### Computed transverse speed of sound and density of states near the Fermi level for crystals that contain sodium

This table holds transverse speed of sound and density of states near the Fermi level for 7 crystals that contain sodium, all calculated in VASP 6.6.1 at the PBEsol level.

```
crystal	transverse speed of sound (km/s)	DOS within 0.2 eV of the Fermi level (states/eV per atom)
NaHg3 (Cu3Au type)	0.894	0.32
NaTl3 (Cu3Au type)	0.955	0.51
NaAu2 (cubic Laves)	1.663	0.23
NaAg2 (cubic Laves)	2.071	0.27
NaCu2 (cubic Laves)	2.601	0.28
NaLaTa2O6 (Fm-3m)	3.012	0.28
BaNaTi2O6 (P4/mmm)	4.516	0.50
```

Of all entries, BaNaTi2O6 shows the highest transverse speed of sound (4.516 km/s) and NaHg3 the lowest (0.894 km/s). Transverse speed of sound and density of states near the Fermi level show no clear relation in this table.